**A table of band gap, ionisation energy, mean nearest-neighbour distance and surface energy for films that contain indium**

Below are the band gap, ionisation energy, mean nearest-neighbour distance and surface energy of 13 films that contain indium. Each value comes from a PBEsol calculation carried out in VASP.

```json
[
  {"crystal": "AlIn4Sb5(11-20)", "crystal structure": "R3m", "film": "4.6 Å", "band gap (eV)": 1.1, "ionisation energy (eV)": 4.886, "mean nearest-neighbour distance (Å)": 2.74, "surface energy (J/m²)": 0.40},
  {"crystal": "In5Sb3As2(11-20)", "crystal structure": "R3m", "film": "9.0 Å", "band gap (eV)": 0.8, "ionisation energy (eV)": 4.704, "mean nearest-neighbour distance (Å)": 2.72, "surface energy (J/m²)": 0.43},
  {"crystal": "AlIn2Sb2P(11-20)", "crystal structure": "P3m1", "film": "8.7 Å", "band gap (eV)": 0.8, "ionisation energy (eV)": 4.873, "mean nearest-neighbour distance (Å)": 2.60, "surface energy (J/m²)": 0.35},
  {"crystal": "AlIn2As3(010)", "crystal structure": "Imm2", "film": "6.3 Å", "band gap (eV)": 0.4, "ionisation energy (eV)": 4.997, "mean nearest-neighbour distance (Å)": 2.54, "surface energy (J/m²)": 0.63},
  {"crystal": "AlIn2As2P(010)", "crystal structure": "Imm2", "film": "6.2 Å", "band gap (eV)": 0.5, "ionisation energy (eV)": 5.064, "mean nearest-neighbour distance (Å)": 2.52, "surface energy (J/m²)": 0.65},
  {"crystal": "Al2InAsP2(100)", "crystal structure": "Imm2", "film": "6.0 Å", "band gap (eV)": 0.4, "ionisation energy (eV)": 5.409, "mean nearest-neighbour distance (Å)": 2.39, "surface energy (J/m²)": 0.86},
  {"crystal": "AlInP2(110)", "crystal structure": "Pmc2_1", "film": "10.4 Å", "band gap (eV)": 1.5, "ionisation energy (eV)": 5.449, "mean nearest-neighbour distance (Å)": 2.38, "surface energy (J/m²)": 0.71},
  {"crystal": "In2TeC(11-20)", "crystal structure": "R3m", "film": "7.9 Å", "band gap (eV)": 0.7, "ionisation energy (eV)": 4.878, "mean nearest-neighbour distance (Å)": 2.32, "surface energy (J/m²)": 0.53},
  {"crystal": "Ga4InP5(010)", "crystal structure": "Cm", "film": "3.9 Å", "band gap (eV)": 1.8, "ionisation energy (eV)": 5.533, "mean nearest-neighbour distance (Å)": 2.31, "surface energy (J/m²)": 0.65},
  {"crystal": "In2O3(100)", "crystal structure": "Pbcn", "film": "12.0 Å", "band gap (eV)": 1.0, "ionisation energy (eV)": 5.917, "mean nearest-neighbour distance (Å)": 2.12, "surface energy (J/m²)": 1.16},
  {"crystal": "Hf2In2O7(010)", "crystal structure": "C2/m", "film": "4.5 Å", "band gap (eV)": 2.5, "ionisation energy (eV)": 6.582, "mean nearest-neighbour distance (Å)": 1.98, "surface energy (J/m²)": 0.96},
  {"crystal": "InCuO2(11-20)", "crystal structure": "R-3m", "film": "9.9 Å", "band gap (eV)": 0.3, "ionisation energy (eV)": 4.634, "mean nearest-neighbour distance (Å)": 1.90, "surface energy (J/m²)": 0.96},
  {"crystal": "Al2GaInN4(11-20)", "crystal structure": "P3m1", "film": "8.1 Å", "band gap (eV)": 1.3, "ionisation energy (eV)": 5.458, "mean nearest-neighbour distance (Å)": 1.89, "surface energy (J/m²)": 1.71}
]
```

Crystals with a larger band gap tend to have a higher ionisation energy as well. In5Sb3As2(11-20) and AlIn2As3(010) provide a counterexample. The band gap of In5Sb3As2(11-20) is larger (0.8 eV against 0.4 eV), but the ionisation energy of In5Sb3As2(11-20) is lower (4.704 eV against 4.997 eV). Among the crystals, 3 contain oxygen. Their ionisation energy averages 5.711 eV, while that of the others averages 5.125 eV.